# Computed transverse speed of sound and volume per atom for crystals that contain oxygen

We calculated the transverse speed of sound and volume per atom of 12 crystals that contain oxygen with BEEF-vdW, running the calculations in VASP. The table gathers the results.

```json
[
  {"crystal": "Ca3GeO", "structure": "Pm-3m", "transverse speed of sound (km/s)": 3.86, "volume per atom (Å³)": 21.6},
  {"crystal": "SiO2", "structure": "I-42d", "transverse speed of sound (km/s)": 3.77, "volume per atom (Å³)": 15.1},
  {"crystal": "BiO2", "structure": "C2/c", "transverse speed of sound (km/s)": 1.85, "volume per atom (Å³)": 15.2},
  {"crystal": "Sr2SiO4", "structure": "I4/mmm", "transverse speed of sound (km/s)": 3.88, "volume per atom (Å³)": 12.5},
  {"crystal": "RuGeO4", "structure": "Cmmm", "transverse speed of sound (km/s)": 4.04, "volume per atom (Å³)": 10.5},
  {"crystal": "Sr2NbAlO6", "structure": "Fm-3m", "transverse speed of sound (km/s)": 4.41, "volume per atom (Å³)": 12.2},
  {"crystal": "Ca3SiO", "structure": "Pm-3m", "transverse speed of sound (km/s)": 4.41, "volume per atom (Å³)": 21.2},
  {"crystal": "Ba3InO", "structure": "Pm-3m", "transverse speed of sound (km/s)": 1.72, "volume per atom (Å³)": 34.1},
  {"crystal": "Sr2Sb2S3O2", "structure": "C2/m", "transverse speed of sound (km/s)": 2.10, "volume per atom (Å³)": 22.8},
  {"crystal": "RuSiO4", "structure": "Cmmm", "transverse speed of sound (km/s)": 4.74, "volume per atom (Å³)": 9.4},
  {"crystal": "TiO2", "structure": "Fd-3m", "transverse speed of sound (km/s)": 3.07, "volume per atom (Å³)": 24.9},
  {"crystal": "SnO2", "structure": "I-42d", "transverse speed of sound (km/s)": 1.22, "volume per atom (Å³)": 22.7}
]
```

- Of all the crystals listed, Ba3InO has the largest volume per atom and RuSiO4 the smallest volume per atom, with 34.1 Å³ and 9.4 Å³.
- In this table, volume per atom and transverse speed of sound tend to pull against each other, with a larger volume per atom in most cases pairing with a lower transverse speed of sound.
- Not every pair follows this rule. Ca3SiO has a larger volume per atom than Sr2SiO4 (21.2 Å³ against 12.5 Å³), yet its transverse speed of sound is higher: 4.41 km/s against 3.88 km/s.
- A second case worth looking at involves Ca3GeO and BiO2. Here Ca3GeO has the larger volume per atom, with 21.6 Å³ against 15.2 Å³ for BiO2. Its transverse speed of sound, however, is higher, at 3.86 km/s compared with 1.85 km/s for BiO2.